# Crystals of space group P4_2/mnm: band gap and mean nearest-neighbour distance

We report the band gap and mean nearest-neighbour distance of 7 crystals of space group P4_2/mnm, calculated at the r2SCAN+D3(BJ) level with VASP 6.6.1. Unlike the other columns, the mean atomic mass comes from the formula alone.

| crystal | band gap (eV) | mean nearest-neighbour distance (Å) | mean atomic mass (u) |
|---|---|---|---|
| AlN | 4.59 | 1.8567 | 20.49 |
| GaN | 2.35 | 1.9149 | 41.87 |
| Se | 0.00 | 2.1720 | 78.97 |
| SiO2 | 6.62 | 1.7589 | 20.03 |
| NbCl3O | 2.77 | 2.1862 | 43.05 |
| As | 0.00 | 2.2743 | 74.92 |
| P | 0.00 | 2.0483 | 30.97 |

Where the mean nearest-neighbour distance is larger, the mean atomic mass is usually higher too. An exception is NbCl3O, whose mean nearest-neighbour distance of 2.1862 Å exceeds that of Se (2.1720 Å), yet whose mean atomic mass (43.05 u) is lower than that of Se (78.97 u).